### Table of volume per atom, density and formation energy for crystals that contain silicon

The following table holds calculated values. It gives the volume per atom, density and formation energy for 10 crystals that contain silicon. The calculations used PBEsol in the unnamed plane-wave code. The column for mean atomic mass needs no calculation. It is taken from the chemical formula.

| crystal | volume per atom (Å³) | mean atomic mass (u) | density (g/cm³) | formation energy (eV/atom) |
|---|---|---|---|---|
| Si2GeSnO8 (Imm2) | 9.32 | 31.3 | 5.57 | -2.165 |
| HfTiSi2 (P2_1/m) | 15.66 | 70.6 | 7.49 | -0.857 |
| HfTi2Co3SiGe2 (Pm) | 13.52 | 69.4 | 8.52 | -0.736 |
| Ni2Pt4IrRuSi8 (Cm) | 13.86 | 88.5 | 10.60 | -0.715 |
| TiTaSi2 (Pmc2_1) | 14.72 | 71.2 | 8.03 | -0.687 |
| SrSiP (R3) | 22.78 | 48.9 | 3.56 | -0.490 |
| SiGeSnN4 (Pm) | 12.89 | 39.4 | 5.07 | -0.286 |
| Al7Si (P4/mmm) | 15.88 | 27.1 | 2.84 | 0.033 |
| Si9GeSn2 (Cm) | 22.37 | 46.9 | 3.48 | 0.091 |
| Si3C (P2_1/m) | 15.04 | 24.1 | 2.66 | 0.631 |

As a rule, a higher mean atomic mass goes with a higher density in this table. Compare SrSiP with Si2GeSnO8. The mean atomic mass is higher for SrSiP (48.9 u against 31.3 u). The density is lower for SrSiP (3.56 g/cm³ against 5.57 g/cm³). This runs against the tendency. Why is SrSiP the less dense crystal? Its atoms are heavier than those of Si2GeSnO8. But they also occupy more space, with 22.78 Å³ per atom against 9.32 Å³. Density equals mean atomic mass over volume per atom. The larger volume outweighs the larger mass. The 3 crystals that contain titanium have a mean density of 8.01 g/cm³. The remaining crystals have a mean of 4.83 g/cm³.